The table lists maximum atomic spin moments for 11 crystals of four elements, calculated with MS2 in VASP 6.6.1. The structures used here were relaxed with PBE in advance. The mean atomic mass column comes from the formula alone.

| crystal | mean atomic mass (u) | max. spin moment of an atom (μB) |
|---|---|---|
| Hg3Ru9BC2 (P-3m1) | 103.1 | 0.6 |
| K2FeCuBr6 (P4/mmm) | 67.7 | 3.3 |
| Y4MgScFe2 (R-3m) | 67.1 | 2.7 |
| Mn2Fe4CoNi (Pmmm) | 56.4 | 3.3 |
| MnZnAlCu (P4mm) | 52.7 | 3.0 |
| TiSiSnC (P3m1) | 51.7 | 0.2 |
| Na2Mn2AsP (P4mm) | 43.6 | 3.7 |
| Mg2Mn4SeS5 (P3m1) | 42.3 | 4.5 |
| TaNbV2O8 (C2/m) | 42.0 | 1.8 |
| ZnCdNi4O8 (I-4m2) | 38.6 | 1.0 |
| CaFeSO (Cmc2_1) | 36.0 | 3.2 |

The maximum atomic spin moment is largest for Mg2Mn4SeS5 (4.5 μB) and smallest for TiSiSnC (0.2 μB). Maximum atomic spin moment and mean atomic mass show no clear relation in this table. Averaged over the 4 crystals that contain manganese, the maximum atomic spin moment is 3.6 μB. Over the others it is 1.8 μB.